**Comparison of band gaps across crystals that contain oxygen**

This page collects the band gaps of 16 crystals that contain oxygen, as calculated with rev-vdW-DF2 in CP2K 2026.2. Structures were not relaxed in these runs but taken from a prior relaxation with PBEsol. Unlike the other columns, the mean atomic mass comes straight from the formula rather than from the calculations.

```
crystal                band gap (eV)  mean atomic mass (u)
Sc2O3 (C2/m)                     3.8                 27.58
SiGe3O8 (R-3)                    1.6                 31.16
Sc2ZnO4 (spinel)                 3.1                 31.33
YScNb2O8 (P2)                    3.3                 37.31
CuO (P4_2/mmc)                   0.0                 39.77
ScInO3 (P6_3/mmc)                2.4                 41.55
Ba3NbGa3Si2O14 (P321)            3.5                 43.23
ReMoO6 (P4/mmm)                  0.0                 47.27
Sr2TaAlO6 (I4/m)                 3.7                 47.92
Zr3HfO8 (Pmm2)                   4.1                 48.35
Zr2HfNbO8 (Pmm2)                 0.0                 48.49
Ba2ScNbO6 (Pmm2)                 1.3                 50.85
Ba2ZrTiO6 (P4mm)                 2.4                 50.97
ZrHfO4 (Pmmn)                    4.2                 55.62
YTaO4 (P-4m2)                    2.4                 55.64
ZrHf2NbO8 (Amm2)                 0.0                 55.76
```

The table shows no clear relationship between the band gap and the mean atomic mass.